**Calculated change in volume per atom and distance to the site's neighbours for point defects in crystals that contain aluminium**

For 12 point defects in crystals that contain aluminium, the table reports the change in volume per atom and distance to the site's neighbours, computed at the PBEsol level in VASP.

```
crystal     crystal structure                                           defect  change in volume (%)  mean distance to neighbours (Å)
YAlNi                   P-62m                       Li-doped, cell of 27 atoms                 1.659                             2.88
LiAl                     R-3m  12.5% Mg, +2% biaxial strain in the (111) plane                 1.022                             2.82
NbAl2Ru                 I-4m2                                           20% Zr                 1.252                             2.81
Al                     I4/mmm                                         6.25% Ir                −3.486                             2.78
Ti3Al2Cu2                I4mm                                           10% Pt                 0.648                             2.72
VAl3                   I4/mmm                                           20% Fe                −0.932                             2.71
Al3GaP4                Pmn2_1                                         16.7% Sn                 3.100                             2.58
AlNi                CsCl type                                         6.25% Zn                 0.000                             2.50
AlGa2SbAs2                 Cm                                         12.5% Ge                 0.007                             2.43
Al2GaInN4               P-42m                       Hg-doped, cell of 32 atoms                 2.894                             2.25
Al2GaN3                  P3m1                       Hg-doped, cell of 48 atoms                 2.116                             2.19
AlN               zinc blende                                          3.7% Co                 0.149                             1.93
```

Values of the distance to the site's neighbours lie between 1.93 Å, for AlN with 3.7% Co, and 2.88 Å, for Li-doped YAlNi. In this table, the distance to the site's neighbours and the change in volume per atom show no clear relation.